Here are the calculated bulk modulus and shear modulus for 13 crystals of space group P-3m1, obtained with PET-OMAD-S in UPET.

```
crystal	bulk modulus (GPa)	shear modulus (GPa)
RbAu3Se2	12.8	6
Tl2PdSi2	56.4	11
GeSn3Sb4	54.8	24
CuAu5Sn6	85.3	26
MgPb2Se3	50.3	27
Mg2PbSe2S	61.0	35
TaNb2P3	181.6	50
AgPt	181.6	60
Nb4AlRuC2	197.0	94
Zr2TiOs3	213.9	96
Ti3Mo3P4C2	206.8	119
HfMoN2	284.0	153
Hf2TaC3	255.2	173
```

Hf2TaC3 has the highest shear modulus in the table (173 GPa). The lowest shear modulus belongs to RbAu3Se2 (6 GPa). As a tendency, a higher shear modulus goes with a higher bulk modulus. Not every pair follows the tendency. MgPb2Se3 has a higher shear modulus than Tl2PdSi2 (27 GPa against 11 GPa), yet its bulk modulus of 50.3 GPa is lower than the 56.4 GPa of Tl2PdSi2. Split the table by whether the crystals contain carbon: the 3 that do average 129 GPa in shear modulus, the others 49 GPa.